# Crystals that contain silicon and their longitudinal speed of sound, formation energy and Debye temperature

Listed below are 11 crystals that contain silicon together with their longitudinal speed of sound, formation energy and Debye temperature. These values were obtained from calculations with PET-OMAD-S performed in UPET.

| crystal | longitudinal speed of sound (km/s) | formation energy (eV/atom) | elastic Debye temperature (K) |
|---|---|---|---|
| Zn4SiPb3As8 (C2) | 3.714 | 0.00 | 221.57 |
| HfSi2Ge3 (Cm) | 4.102 | 0.03 | 258.11 |
| Pt4Si3Ge (Cmc2_1) | 4.517 | -0.68 | 294.81 |
| PdPt3Si2Ge2 (Pm) | 4.522 | -0.60 | 298.52 |
| Ti2Ta3Si2C3 (R3m) | 5.188 | -0.69 | 319.57 |
| Si4Ge5Sn2C (Cm) | 5.191 | 0.16 | 351.91 |
| Si8GeSn3 (C2) | 5.503 | 0.11 | 352.34 |
| ZnSiAsP (I2_12_12_1) | 5.858 | -0.24 | 410.79 |
| Al2Ru3Si (P-3m1) | 6.645 | -0.72 | 517.08 |
| SiGe4SnN8 (R3m) | 8.299 | -0.26 | 751.52 |
| Si8GeC7 (Pm) | 10.350 | -0.05 | 930.56 |

The formation energy was highest for Si4Ge5Sn2C, at 0.16 eV/atom, and lowest for Al2Ru3Si, at -0.72 eV/atom. No clear relation between the longitudinal speed of sound and the formation energy was evident in this table. The longitudinal speed of sound was almost equal for Ti2Ta3Si2C3 (5.188 km/s) and Si4Ge5Sn2C (5.191 km/s), whereas the formation energy was -0.69 eV/atom for the former and 0.16 eV/atom for the latter.